## Calculated distance to the site's neighbours and change in volume per atom of point defects in crystals that contain zinc

We report here the distance to the site's neighbours and change in volume per atom of 10 point defects in crystals that contain zinc, as calculated at the PBEsol level in the unnamed code.

| crystal | crystal structure | defect | mean distance to neighbours (Å) | change in volume (%) |
|---|---|---|---|---|
| Mg3Zn3SeS5 | P3m1 | Au-doped, cell of 36 atoms | 2.5141 | 0.55 |
| BaZn2P2 | I4/mmm | 10% Ga | 2.4211 | 0.31 |
| ZnTe | zinc blende | 6.25% Cd | 2.7757 | 1.28 |
| ZnSe | wurtzite | 5.56% As | 2.3787 | -0.14 |
| Ti2ZnPd | P4/mmm | Cd-doped, −1% biaxial strain in the (001) plane, cell of 32 atoms | 2.8902 | 0.99 |
| Cu2ZnSnSe4 | I-4 | Cl-doped, cell of 40 atoms | 2.5664 | 0.30 |
| Th2Zn | I4/mcm | 25% Cd | 2.7510 | 2.66 |
| ZnSnP2 | I-42d | 25% Te | 2.8242 | 3.40 |
| ZnAg2SnS4 | I-42m | Ge-doped, cell of 32 atoms | 2.2636 | -1.57 |
| Zn3Al2Se6 | R3 | 8.33% In | 2.7064 | 2.04 |

Values of the change in volume per atom range from -1.57 % for Ge-doped ZnAg2SnS4 to 3.40 % for ZnSnP2 with 25% Te. A larger distance to the site's neighbours is, on the whole, accompanied by a larger change in volume per atom. The comparison of Cd-doped Ti2ZnPd with Th2Zn with 25% Cd runs counter to this trend. Although Cd-doped Ti2ZnPd has the larger distance to the site's neighbours of the two (2.8902 Å against 2.7510 Å), its change in volume per atom is smaller (0.99 % against 2.66 %).